Using PBEsol in VASP, we computed the mean nearest-neighbour distance, birefringence and minimum direct gap of 6 crystals of three elements. The table summarizes these results.

| crystal | structure | mean nearest-neighbour distance (Å) | birefringence, extraordinary less ordinary index | minimum direct gap (eV) |
|---|---|---|---|---|
| LiYO2 | P6_3/mmc | 1.9015 | -0.236 | 3.35 |
| Mg4ZnO5 | I4/mmm | 2.1010 | -0.024 | 3.61 |
| Al2GaP3 | P3m1 | 2.3626 | -0.017 | 2.02 |
| Rb2PdCl6 | Fm-3m | 2.5726 | 0.000 | 1.18 |
| Ga3AlAs4 | P-43m | 2.4539 | 0.000 | 0.75 |
| Mg2TiO4 | P-3m1 | 1.8863 | 0.066 | 4.40 |

The mean nearest-neighbour distance spans from 1.8863 Å for Mg2TiO4 to 2.5726 Å for Rb2PdCl6. We observe an inverse trend between the mean nearest-neighbour distance and the minimum direct gap. Exceptions may occur. The trend does not hold for Mg4ZnO5 and LiYO2. Mg4ZnO5 has a mean nearest-neighbour distance of 2.1010 Å, which is larger than the 1.9015 Å of LiYO2. Its minimum direct gap of 3.61 eV is still larger than the 3.35 eV of LiYO2.